**Results for crystals that contain palladium: mean nearest-neighbour distance, Fermi velocity and formation energy**

We calculated the mean nearest-neighbour distance, Fermi velocity and formation energy of 15 crystals that contain palladium with PBEsol in Quantum ESPRESSO. The table reports the results. The mean atomic mass is not a result of the calculations. It follows directly from the formula.

| crystal | structure | mean nearest-neighbour distance (Å) | mean atomic mass (u) | mean Fermi velocity (×10⁵ m/s) | formation energy (eV/atom) |
|---|---|---|---|---|---|
| FeNi2Pd | R3m | 2.4882 | 69.91 | 2.66 | 0.06 |
| PdPt3 | P4/mmm | 2.7551 | 172.91 | 3.28 | −0.02 |
| PdSe | rock salt | 2.6019 | 92.70 | 9.55 | −0.23 |
| CoNiPd2 | P2/m | 2.5943 | 82.62 | 2.51 | 0.09 |
| PdSi2 | fluorite | 2.4917 | 54.20 | 7.78 | −0.28 |
| MnFeCoPd | Pmmm | 2.5349 | 69.03 | 3.24 | 0.08 |
| CuAuPd2 | P3m1 | 2.6531 | 118.34 | 4.21 | −0.03 |
| PdSe | zinc blende | 2.4280 | 92.70 | 6.45 | −0.06 |
| PdRh | R-3m | 2.6670 | 104.66 | 3.34 | 0.04 |
| TiAgPd2 | Heusler | 2.7079 | 92.14 | 3.45 | −0.37 |
| Mn2FePd | P4/mmm | 2.4919 | 68.04 | 2.72 | 0.08 |
| LiAl2Pd | Heusler | 2.6176 | 41.83 | 10.75 | −0.65 |
| Ga2Pd | antifluorite | 2.5530 | 81.96 | 11.01 | −0.45 |
| Mg3Pd | Cu3Au type | 2.9376 | 44.83 | 9.94 | −0.34 |
| Pd2SiGe | P4mm | 2.5105 | 78.39 | 7.52 | −0.51 |

Of all crystals in the table, CoNiPd2 has the highest formation energy, at 0.09 eV/atom. The lowest formation energy belongs to LiAl2Pd, at −0.65 eV/atom. As a rule, a higher formation energy goes with a lower Fermi velocity, though the rule need not hold for every pair. The tendency does not hold for PdSe (rock salt) and TiAgPd2. Although the formation energy is higher for PdSe (rock salt), at −0.23 eV/atom compared with −0.37 eV/atom, its Fermi velocity of 9.55 ×10⁵ m/s is higher than the 3.45 ×10⁵ m/s of TiAgPd2. A further exception appears when Mg3Pd is compared with Pd2SiGe. Here Mg3Pd shows the higher formation energy (−0.34 eV/atom against −0.51 eV/atom). Yet its Fermi velocity of 9.94 ×10⁵ m/s is higher than the 7.52 ×10⁵ m/s found for Pd2SiGe. Averaged over the 3 crystals that contain iron, the formation energy is 0.07 eV/atom. For the remaining crystals the mean is −0.23 eV/atom.